**Crystals of space group P3m1, with calculated band gap, Young's modulus, maximum zone-centre phonon frequency without LO shift and density of states near the Fermi level**

For 7 crystals of space group P3m1 we calculated the band gap, Young's modulus, maximum zone-centre phonon frequency without LO shift and density of states near the Fermi level with LDA, using VASP, and collected the results in the table below.

| crystal | band gap (eV) | Young's modulus (GPa) | max. phonon at Γ, no LO shift (cm⁻¹) | DOS within 0.2 eV of the Fermi level (states/eV per atom) |
|---|---|---|---|---|
| Al3NiPd | 0.000 | 206 | 378 | 0.2 |
| HfMoCN | 0.000 | 469 | 735 | 0.3 |
| Al5Ni2Cu2Pt | 0.000 | 177 | 398 | 0.3 |
| GaInSbAs | 0.000 | 75 | 244 | 0.1 |
| ZrMoCN | 0.000 | 412 | 739 | 0.4 |
| Co2NiGe2 | 0.000 | 205 | 362 | 0.8 |
| Ga3SbAsP | 0.000 | 103 | 350 | 0.0 |

- HfMoCN has the highest Young's modulus in the table, at 469 GPa. The lowest Young's modulus belongs to GaInSbAs, at 75 GPa.
- Across the table, a higher Young's modulus tends to go with a higher maximum zone-centre phonon frequency without LO shift.
- Al3NiPd and Al5Ni2Cu2Pt go against this tendency. Al3NiPd has the higher Young's modulus of the two (206 GPa against 177 GPa), yet its maximum zone-centre phonon frequency without LO shift (378 cm⁻¹) is lower than that of Al5Ni2Cu2Pt (398 cm⁻¹).

The band gaps here were computed with LDA, which usually gives smaller values than measurement.